The table lists the change in volume per atom and distance to the site's neighbours of 10 point defects in crystals that contain antimony, calculated with MACE-MPA-0 in MACE.

| crystal | crystal structure | defect | change in volume (%) | mean distance to neighbours (Å) |
|---|---|---|---|---|
| Mo3Sb7 | Im-3m | 3.57% Sn | -0.008 | 2.936 |
| Al4SbAs2P | Pmm2 | Si-doped, cell of 32 atoms | 1.048 | 2.440 |
| AlGaIn2Sb3As | Cm | Si-doped, cell of 32 atoms | -1.676 | 2.577 |
| La4BiSb3 | Pm-3m | S-doped, cell of 32 atoms | -2.115 | 3.173 |
| GaInSb2 | P-4m2 | 12.5% Sn | 1.464 | 2.876 |
| Ti2GaPt2Sb | I-42d | V-doped, cell of 24 atoms | -0.403 | 2.876 |
| B3SbAs2 | Imm2 | Si-doped, cell of 30 atoms | -0.191 | 2.094 |
| TaSbO5 | Amm2 | V-doped, cell of 28 atoms | -1.881 | 1.943 |
| AlGa3In2Sb6 | P3m1 | S-doped, cell of 36 atoms | -1.194 | 2.587 |
| InSb | I-4m2 | 12.5% Sn, −0.8% biaxial strain in the (001) plane | 0.203 | 3.102 |

Sorting by the distance to the site's neighbours leaves the change in volume per atom without a clear pattern. The 3 crystals that contain arsenic have a mean distance to the site's neighbours of 2.370 Å, the others one of 2.785 Å.